Below you find the volume per atom and density of states near the Fermi level of 7 crystals that contain tungsten. None of these values were measured. They were calculated with HSE03 in the unnamed plane-wave code. The column with the mean atomic mass needs no calculation. You can get it from the formula alone.

| crystal | structure | volume per atom (Å³) | DOS within 0.2 eV of the Fermi level (states/eV per atom) | mean atomic mass (u) |
|---|---|---|---|---|
| HfW2N | Cmmm | 14.552 | 0.57 | 140 |
| Ti4W5 | P-3m1 | 15.987 | 0.99 | 123 |
| WMo3 | Immm | 15.528 | 0.46 | 118 |
| WN | WC type | 10.053 | 0.45 | 99 |
| Ti2Pd3WGe3 | Amm2 | 15.307 | 0.54 | 91 |
| AlWSe4 | Cmmm | 22.397 | 0.54 | 88 |
| AlWO4 | Cmmm | 9.856 | 0.07 | 46 |

Which crystal has the highest density of states near the Fermi level? The answer is Ti4W5, with 0.99 states/eV per atom. The lowest density of states near the Fermi level is found for AlWO4, with 0.07 states/eV per atom. A pattern appears when we sort by density of states near the Fermi level. As the density of states near the Fermi level becomes higher, the mean atomic mass mostly becomes higher. Some crystals may break the pattern. The trend has exceptions, and AlWSe4 and WN are one example. AlWSe4 has a higher density of states near the Fermi level than WN (0.54 states/eV per atom versus 0.45 states/eV per atom). Still, the mean atomic mass of AlWSe4 is lower (88 u versus 99 u).